The table below lists the work function and density of states near the Fermi level of 11 films that contain gold, which I calculated with PBE in GPAW.

```
crystal          crystal structure                     film  work function (eV)  DOS within 0.2 eV of the Fermi level (states/eV per atom)
Ni2AuSn(110)               Heusler                    6.6 Å                4.76                                                      0.763
Au3Bi(100)                    Pmmn                    7.0 Å                4.53                                                      0.439
AgAu(11-20)                WC type                    5.8 Å                4.51                                                      0.366
CuAuSb(100)                      –   8 Å, Au at the surface                4.47                                                      0.323
InAu(110)                   P4/mmm                    8.0 Å                4.40                                                      0.321
CuAgAu2Sn2(100)               Immm                    6.1 Å                4.33                                                      0.323
Cu3AuSn4(010)                 C2/m                    6.4 Å                4.32                                                      0.526
In4AuIr(11-20)                R-3m                    9.2 Å                4.21                                                      0.552
Mg2AlAu(0001)                    –   8 Å, Al at the surface                4.16                                                      0.308
Au3Sn8Pb4(001)                   –  10 Å, Pb at the surface                3.91                                                      0.503
Sc2Nb2AgAu(010)                 Cm                    9.1 Å                3.59                                                      0.930
```

Within this table, the work function does not follow the density of states near the Fermi level in either direction. I find the highest density of states near the Fermi level for Sc2Nb2AgAu(010), 0.930 states/eV per atom, and the lowest density of states near the Fermi level for Mg2AlAu(0001), 0.308 states/eV per atom.